Gap between filled and empty levels and maximum atomic spin moment for a set of point defects in crystals that contain oxygen

What follows is a table of 10 point defects in crystals that contain oxygen with their gap between filled and empty levels and maximum atomic spin moment, each value calculated with DD-r2SCANH in VASP. The geometries come from an earlier relaxation with HSE06, not from these calculations.

```
crystal   crystal structure                                      defect  gap between filled and empty levels (eV)  max. spin moment of an atom (μB)
HfSiO4             I4_1/amd                  Ba-doped, cell of 48 atoms                                       1.4                               0.3
Sc6TeO12                R-3                  Ti-doped, cell of 38 atoms                                       2.3                               0.3
BaAl2O4              P6_322                                      25% Pb                                       2.7                               0.2
Al4CO4               Cmc2_1                                    6.25% Pb                                       3.2                               0.3
MgAl2O4                Cmcm                  As-doped, cell of 70 atoms                                       4.0                               0.4
SiO2                  I-42d                  Fe-doped, cell of 24 atoms                                       4.2                               3.8
Al2O3                  R-3c                  Ag-doped, cell of 70 atoms                                       4.4                               0.8
Sc2Ge2O7               C2/m                  In-doped, cell of 33 atoms                                       4.4                               0.7
Ga4CdO7                C2/c  Ga vacancy (site 2 of 2), cell of 23 atoms                                       4.5                               0.8
Li3PO4               Pmn2_1                   N-doped, cell of 32 atoms                                       5.6                               0.6
```

Of all the crystals in the table, N-doped Li3PO4 has the largest gap between filled and empty levels, at 5.6 eV, while Ba-doped HfSiO4 has the smallest, at 1.4 eV. The maximum atomic spin moment and the gap between filled and empty levels broadly go together here, so that a larger maximum atomic spin moment usually comes with a larger gap between filled and empty levels. An example that does not follow the pattern is Fe-doped SiO2, whose maximum atomic spin moment of 3.8 μB exceeds the 0.6 μB of N-doped Li3PO4, while the gap between filled and empty levels of Fe-doped SiO2 (4.2 eV) is smaller than that of N-doped Li3PO4 (5.6 eV).